**Table of maximum atomic spin moments for crystals of space group Pm**

Calculations with r2SCAN in VASP 6.6.1 gave the maximum atomic spin moments of 16 crystals of space group Pm shown in the table. Input structures: relaxed with PBE+U. The mean atomic mass is not a calculated result. It follows from the chemical formula.

| crystal | max. spin moment of an atom (μB) | mean atomic mass (u) |
|---|---|---|
| NaFe4Ag3F12 | 3.7 | 39.90 |
| NaLiV4O10 | 0.9 | 24.61 |
| Ca2HfCrO6 | 2.0 | 40.66 |
| BaLa3Cr4O12 | 2.7 | 47.70 |
| Mn3SnP4O16 | 4.5 | 27.64 |
| MnCr3P4O16 | 3.8 | 24.62 |
| Ca5Fe4NO13 | 4.0 | 28.08 |
| V3NiP4O16 | 1.9 | 24.64 |
| Mn3CuP4O16 | 3.8 | 25.34 |
| Mn3SnAs4O16 | 4.5 | 34.97 |
| NbMn3P4O16 | 4.5 | 26.57 |
| Ca3YCr4O12 | 2.4 | 30.46 |
| Ca3Fe2W2O12 | 4.1 | 41.66 |
| SrCa3Mn4O12 | 2.9 | 30.98 |
| Al3Co5O9F | 2.7 | 29.92 |
| KNa3Ni4F12 | 1.7 | 28.54 |

Across the listed crystals, mean atomic mass and maximum atomic spin moment vary without a clear connection. With mean atomic mass values of 24.62 u and 24.64 u, MnCr3P4O16 and V3NiP4O16 are close in mean atomic mass. Their maximum atomic spin moment differs clearly: 3.8 μB against 1.9 μB. For the 6 entries that contain manganese, the mean maximum atomic spin moment is 4.0 μB. It is 2.6 μB for all other entries.